Table of Fermi velocity and density of states near the Fermi level for crystals of space group P3m1 that contain carbon

Here are 9 crystals of space group P3m1 that contain carbon with their Fermi velocity and density of states near the Fermi level. The values were calculated with rev-vdW-DF2, using VASP. Unlike the other columns, the mean atomic mass is simply worked out from the formula and is not a computed result. One caution: a calculation of this kind does not show that a crystal can be made. Some of the ones here exist only on paper.

```
crystal  mean Fermi velocity (×10⁵ m/s)  DOS within 0.2 eV of the Fermi level (states/eV per atom)  mean atomic mass (u)
GePbTeC                           12.14                                                      0.241                 104.9
GePbSeC                            7.93                                                      0.346                  92.7
TiPbSeC                            5.86                                                      0.431                  86.5
GePbCS                             5.32                                                      0.498                  81.0
GePbC2                             5.29                                                      0.272                  76.0
VGeSnC                             5.13                                                      0.576                  63.6
HfSiSnC                            2.87                                                      0.574                  84.3
VSiSnC                             2.43                                                      0.556                  52.4
TiMoC                              2.07                                                      0.623                  51.9
```

Of the crystals in the table, GePbTeC has the highest Fermi velocity (12.14 ×10⁵ m/s) and TiMoC the lowest Fermi velocity (2.07 ×10⁵ m/s). There is a tendency for a higher Fermi velocity to go with a higher mean atomic mass. It is a tendency, not a strict rule.

An example that does not fit is GePbC2, whose Fermi velocity of 5.29 ×10⁵ m/s is higher than the 2.87 ×10⁵ m/s of HfSiSnC, while its mean atomic mass, at 76.0 u, is lower than the 84.3 u of HfSiSnC. Among the 5 crystals that contain lead, the Fermi velocity averages 7.31 ×10⁵ m/s, while the other crystals average 3.12 ×10⁵ m/s.